### Crystals that contain germanium: minimum direct gap, formation energy, density and volume per atom

Here you find calculated minimum direct gap, formation energy, density and volume per atom for 8 crystals that contain germanium. The method is TPSS, and the program is VASP.

<table>
<tr><th>crystal</th><th>structure</th><th>minimum direct gap (eV)</th><th>formation energy (eV/atom)</th><th>density (g/cm³)</th><th>volume per atom (Å³)</th></tr>
<tr><td>RbGeI3</td><td>cubic perovskite</td><td>0.61</td><td>−0.909</td><td>4.33</td><td>41.4</td></tr>
<tr><td>Ge5Te3Se2</td><td>R-3m</td><td>0.39</td><td>−0.154</td><td>5.97</td><td>25.1</td></tr>
<tr><td>RbGeBr3</td><td>cubic perovskite</td><td>0.75</td><td>−1.169</td><td>3.83</td><td>34.5</td></tr>
<tr><td>GeO2</td><td>Fd-3m</td><td>3.07</td><td>−1.592</td><td>2.76</td><td>21.0</td></tr>
<tr><td>HfSi4GeN8</td><td>R3m</td><td>1.58</td><td>−0.814</td><td>5.92</td><td>9.5</td></tr>
<tr><td>Si4GePbN8</td><td>R3m</td><td>1.10</td><td>−0.298</td><td>6.10</td><td>9.8</td></tr>
<tr><td>Hf2GeN4</td><td>P-3m1</td><td>0.59</td><td>−0.750</td><td>8.37</td><td>13.8</td></tr>
<tr><td>Ge3N4</td><td>I-43d</td><td>1.49</td><td>0.061</td><td>5.53</td><td>11.8</td></tr>
</table>

Crystals with a higher density tend to have a higher formation energy as well. Compare Hf2GeN4 (density 8.37 g/cm³, formation energy −0.750 eV/atom) with Ge3N4 (density 5.53 g/cm³, formation energy 0.061 eV/atom). Hf2GeN4 has the higher density, yet the lower formation energy. The density spans from 2.76 g/cm³ for GeO2 to 8.37 g/cm³ for Hf2GeN4.